**Density and band gap of crystals that contain selenium**

This table covers 7 crystals that contain selenium. For each crystal it gives the density and band gap. The values come from calculations with PBEsol, run in VASP.

```
crystal             density (g/cm³)  band gap (eV)
Hg5Te4Se (I-4m2)              7.906           0.00
InAg7Se4 (C2/m)               7.236           0.00
La2CuP2Se (P-6m2)             4.528           0.00
Zn3Cd3Te5Se (Cm)              5.766           0.31
In4TeSeS2 (Pm)                5.835           0.47
Mg4CdSe3S2 (I-4m2)            3.388           1.98
Ca3SeO2 (I4/mmm)              3.520           2.08
```

The table shows a tendency. The density mostly falls as the band gap grows. In4TeSeS2 and La2CuP2Se go against this tendency. The band gap of In4TeSeS2 is larger, at 0.47 eV against 0.00 eV. Yet its density is higher, at 5.835 g/cm³ against 4.528 g/cm³. The 3 crystals that contain tellurium have a mean density of 6.502 g/cm³. The remaining crystals have a mean of 4.668 g/cm³.

Measured band gaps are usually larger than those from PBEsol.